Summary of maximum gap near the Fermi level and substitution energy in oxygen-doped crystals

For 10 oxygen-doped crystals, maximum gap near the Fermi level and substitution energy were calculated with PBE in Quantum ESPRESSO 7.5 and are tabulated below.

\begin{tabular}{lrrrr}
\hline
crystal & crystal structure & defect & max. gap near the Fermi level (eV) & substitution energy (eV) \\
\hline
C & diamond & O-doped, cell of 54 atoms & 1.25 & 5.537 \\
Na3Ag2Cl5 & R-3m & O-doped, cell of 30 atoms & 2.28 & 2.730 \\
Na2HCl & C2/m & O-doped, +0.5\% biaxial strain in the (10-10) plane, cell of 36 atoms & 3.69 & 2.388 \\
Ge2SiN4 & I-42d & O-doped, cell of 28 atoms & 1.16 & -0.609 \\
GaN & wurtzite & O-doped, cell of 36 atoms & 1.48 & -0.865 \\
Zr3Ge3N8 & R3 & O-doped, cell of 28 atoms & 0.67 & -1.565 \\
Al2GaIn2N5 & R3m & O-doped, cell of 30 atoms & 0.29 & -1.586 \\
Sc3GaN4 & Pm & O-doped, cell of 32 atoms & 1.27 & -2.309 \\
Sc2InN3 & P-3m1 & O-doped, cell of 24 atoms & 1.10 & -2.440 \\
ScInN2 & P4/mmm & O-doped, cell of 32 atoms & 0.25 & -2.571 \\
\hline
\end{tabular}

Broadly, a crystal with a larger maximum gap near the Fermi level also has a higher substitution energy. An exception: O-doped Na2HCl has the larger maximum gap near the Fermi level (3.69 eV against 1.25 eV for O-doped C) but a lower substitution energy (2.388 eV against 5.537 eV).

In a further exception, the maximum gap near the Fermi level of O-doped Sc3GaN4 is larger than that of O-doped Ge2SiN4, 1.27 eV against 1.16 eV, while its substitution energy is lower, −2.309 eV against −0.609 eV. Crystals that contain nitrogen (7 in all) average −1.706 eV in substitution energy, against 3.552 eV for the remaining ones. Neutral defects only. Atoms are exchanged with the pure elements.